**Substitution energy and maximum gap near the Fermi level in a set of silver-doped crystals that contain oxygen**

The table below lists the substitution energy and maximum gap near the Fermi level of 7 silver-doped crystals that contain oxygen, all of which were calculated with r2SCAN+D3(BJ)-ATM in the unnamed plane-wave code.

| crystal | crystal structure | defect | substitution energy (eV) | max. gap near the Fermi level (eV) |
|---|---|---|---|---|
| TiZnO3 | R-3 | Ag-doped, cell of 40 atoms | 4.04 | 2.40 |
| MgZnO2 | Pmc2_1 | Ag-doped, cell of 32 atoms | 6.81 | 1.71 |
| MgWO4 | P2/c | Ag-doped, cell of 24 atoms | 7.00 | 2.06 |
| Ge2SnO6 | C2 | Ag-doped, cell of 36 atoms | 7.86 | 1.62 |
| LaAlO3 | R-3c | Ag-doped, cell of 40 atoms | 10.37 | 2.94 |
| ScVO4 | I4_1/a | Ag-doped, cell of 24 atoms | 11.95 | 1.09 |
| Ta2O5 | C2/c | Ag-doped, cell of 28 atoms | 13.79 | 2.52 |

The maximum gap near the Fermi level ranges from 1.09 eV for Ag-doped ScVO4, which has the smallest maximum gap near the Fermi level, up to 2.94 eV for Ag-doped LaAlO3, which has the largest maximum gap near the Fermi level. Comparing the substitution energy with the maximum gap near the Fermi level, no clear relation between the two can be seen for these crystals. The defect energies refer to neutral defects, where atoms are exchanged with the pure elements.